Each row is one of 13 point defects in crystals that contain sulfur. The columns give outward shift of the neighbours and defect formation energy. Every value was calculated with PBE+D3(BJ), using the unnamed plane-wave code.

| crystal | crystal structure | defect | mean outward shift of neighbours (Å) | defect formation energy (eV) |
|---|---|---|---|---|
| WMo3Se3S5 | Cm | Se vacancy (site 2 of 3), cell of 23 atoms | -0.043 | 2.86 |
| Zr3TiSe7S | P3m1 | Zr vacancy (site 2 of 3), cell of 35 atoms | -0.095 | 7.33 |
| Hf3TeSe4S | P3m1 | Se vacancy (site 2 of 4), cell of 35 atoms | 0.043 | 3.96 |
| Ga3InS4 | P3m1 | Ga vacancy (site 1 of 3), cell of 31 atoms | 0.016 | 3.38 |
| In6Se5S | Cm | Se vacancy (site 3 of 5), cell of 35 atoms | -0.320 | 2.20 |
| TaMoS4 | P-6m2 | S-on-Mo antisite, cell of 24 atoms | 0.050 | 5.39 |
| ZrTiS4 | P-3m1 | Ti vacancy, cell of 23 atoms | -0.018 | 7.57 |
| WMo3Te7S | Pm | Te vacancy (site 4 of 7), cell of 47 atoms | -0.083 | 2.85 |
| Nb2SeS3 | P3m1 | Se vacancy (site 2 of 2), cell of 35 atoms | 0.176 | 2.29 |
| W3MoSeS7 | P3m1 | Mo vacancy, cell of 47 atoms | -0.009 | 6.85 |
| MoS2 | P6_3/mmc | S-on-Mo antisite, cell of 24 atoms | 0.019 | 2.82 |
| TaW3Te2S6 | P3m1 | Te-on-S antisite (site 3 of 6), cell of 36 atoms | 0.115 | 1.56 |
| LiTi3S6 | P-3m1 | Ti-on-Li antisite, cell of 40 atoms | -0.043 | 0.29 |

For outward shift of the neighbours, the Se vacancy in Nb2SeS3 leads with 0.176 Å. The Se vacancy in In6Se5S comes last with -0.320 Å. Knowing the outward shift of the neighbours of a crystal here says little about its defect formation energy.

Defects are treated as neutral. The reference for exchanged atoms is the pure elements.